# Worked example: minimum direct gap and interlayer binding energy of sheets that contain tellurium

The table below lists the minimum direct gap and interlayer binding energy of 9 sheets that contain tellurium, all calculated with rev-vdW-DF2 in Quantum ESPRESSO 7.5.

<table>
<tr><th>crystal</th><th>form</th><th>minimum direct gap (eV)</th><th>binding energy of the two layers (J/m²)</th></tr>
<tr><td>SnSb2Te4</td><td>turned 180°, Te over Sb</td><td>0.4</td><td>0.3135</td></tr>
<tr><td>PbSb2Te4</td><td>parallel, Te over Sb</td><td>0.5</td><td>0.2981</td></tr>
<tr><td>SnBiSbTe4</td><td>parallel, Te over Sb</td><td>0.5</td><td>0.2820</td></tr>
<tr><td>Bi2Te2Se</td><td>parallel, Te over Bi</td><td>0.7</td><td>0.2633</td></tr>
<tr><td>GeBi2Te4</td><td>parallel, Te over Bi</td><td>0.7</td><td>0.2942</td></tr>
<tr><td>MoTeSe</td><td>turned 180°, Te over a hollow</td><td>0.7</td><td>0.3094</td></tr>
<tr><td>WTeSe</td><td>parallel, Se over Te</td><td>0.8</td><td>0.2185</td></tr>
<tr><td>PbBi2Te4</td><td>parallel, Te over Te</td><td>1.0</td><td>0.1707</td></tr>
<tr><td>WTe2</td><td>parallel, Te over Te</td><td>1.1</td><td>0.2074</td></tr>
</table>

The largest minimum direct gap in the table is that of WTe2, at 1.1 eV. At the other end stands SnSb2Te4, with 0.4 eV. Here the minimum direct gap and the interlayer binding energy tend to move in opposite directions. Not every pair follows this. Although MoTeSe has a larger minimum direct gap than SnBiSbTe4 (0.7 eV against 0.5 eV), its interlayer binding energy is higher (0.3094 J/m² against 0.2820 J/m²). Averaged over the 3 crystals that contain antimony, the minimum direct gap is 0.5 eV, against 0.8 eV for the remaining crystals.